The table we put together listed the outward shift of the neighbours, maximum shift of a host atom and defect formation energy of 7 point defects in crystals that contain silicon, all calculated with PET-OMAD-S in UPET 0.3.1.

| crystal | crystal structure | defect | mean outward shift of neighbours (Å) | max. shift of a host atom (Å) | defect formation energy (eV) |
|---|---|---|---|---|---|
| Si2Ge | P3m1 | Si vacancy (site 6 of 8), cell of 35 atoms | -0.47 | 1.3 | 3.0 |
| SiGe4 | C2/m | Ge vacancy (site 4 of 4), cell of 29 atoms | -0.42 | 0.7 | 2.3 |
| Ti3IrSi4 | Pm | Ti vacancy (site 2 of 3), cell of 31 atoms | -0.10 | 0.2 | 1.9 |
| Si3C | P-4m2 | C vacancy, cell of 31 atoms | -0.18 | 0.3 | 1.9 |
| Si6GeSn | Pm | Ge vacancy, cell of 31 atoms | -0.44 | 1.3 | 1.8 |
| HfReSi | P-62m | Hf-on-Re antisite, cell of 27 atoms | 0.05 | 0.1 | 1.3 |
| Si4GeC3 | P-43m | Si-on-Ge antisite, cell of 32 atoms | -0.02 | 0.0 | -0.3 |

Of all the crystals, the Si vacancy in Si2Ge had the highest defect formation energy, 3.0 eV, and the Si-on-Ge antisite in Si4GeC3 had the lowest defect formation energy, -0.3 eV. We saw defect formation energy run against outward shift of the neighbours in the main, so that a larger outward shift of the neighbours usually went with a lower defect formation energy. An exception we marked was the Ti vacancy in Ti3IrSi4. Its outward shift of the neighbours of -0.10 Å was larger than the -0.44 Å of the Ge vacancy in Si6GeSn, but its defect formation energy of 1.9 eV came out higher than the 1.8 eV of the Ge vacancy in Si6GeSn.

The defect energies were for neutral defects, with atoms exchanged with the pure elements.